The table lists the change in volume per atom and distance to the site's neighbours of 11 boron-doped crystals that contain nitrogen, calculated with r2SCAN in VASP.

```
crystal,crystal structure,defect,change in volume (%),mean distance to neighbours (Å)
Ge2SiN4,I-42d,"B-doped, cell of 28 atoms",-2.394,1.597
Si3N4,I-43d,"B-doped, cell of 28 atoms",-2.440,1.611
Sn3N4,P6_3/m,"B-doped, cell of 28 atoms",-9.625,1.631
GaN,zinc blende,"B-doped, cell of 32 atoms",-3.669,1.655
Ti4CN3,R-3m,"B-doped, cell of 32 atoms",0.702,2.157
HfTi2CN2,I4/mmm,"B-doped, cell of 30 atoms",0.764,2.224
TaNbCN,P3m1,"B-doped, cell of 36 atoms",0.632,2.261
Zr3HfN4,P-6m2,"B-doped, cell of 32 atoms",1.237,2.309
Hf4C3N,Pm-3m,"B-doped, cell of 32 atoms",0.675,2.328
Zr3CN2,P-6m2,"B-doped, cell of 36 atoms",0.635,2.354
InN,rock salt,"B-doped, cell of 32 atoms",1.690,2.371
```

The largest and smallest values of the distance to the site's neighbours are those of B-doped InN (2.371 Å) and B-doped Ge2SiN4 (1.597 Å). The table shows a tendency for the change in volume per atom to rise with the distance to the site's neighbours. Although B-doped Zr3CN2 has a larger distance to the site's neighbours than B-doped HfTi2CN2 (2.354 Å and 2.224 Å), its change in volume per atom of 0.635 % is smaller than the 0.764 % of B-doped HfTi2CN2.